## Titanium-doped crystals: distance to the site's neighbours and gap between filled and empty levels

The table below lists the distance to the site's neighbours and gap between filled and empty levels of 10 titanium-doped crystals, all calculated with r2SCAN in the unnamed plane-wave code.

\begin{tabular}{lrrrr}
\hline
crystal & crystal structure & defect & mean distance to neighbours (Å) & gap between filled and empty levels (eV) \\
\hline
SrZrTeO6 & P312 & Ti-doped, cell of 54 atoms & 1.98 & 3.277 \\
SiN2 & Pa-3 & Ti-doped, cell of 48 atoms & 2.01 & 2.190 \\
BaHfN2 & P4/nmm & Ti-doped, cell of 32 atoms & 2.06 & 1.531 \\
MgTe & wurtzite & Ti-doped, cell of 48 atoms & 2.81 & 1.498 \\
Sc2O3 & C2/m & Ti-doped, cell of 45 atoms & 2.08 & 0.564 \\
ScAlInN3 & P-3m1 & Ti-doped, cell of 48 atoms & 2.18 & 0.000 \\
Sc3AlN4 & R-3m & Ti-doped, cell of 32 atoms & 2.14 & 0.000 \\
WO3 & P4/nmm & Ti-doped, cell of 32 atoms & 1.90 & 0.000 \\
YScInN3 & P3m1 & Ti-doped, cell of 24 atoms & 2.24 & 0.000 \\
BiVO4 & I4\_1/amd & Ti-doped, cell of 36 atoms & 1.82 & 0.000 \\
\hline
\end{tabular}

The 4 crystals that contain scandium have a mean gap between filled and empty levels of 0.141 eV, compared with 1.416 eV for the others. Sorting the crystals by gap between filled and empty levels reveals no consistent pattern in their distance to the site's neighbours.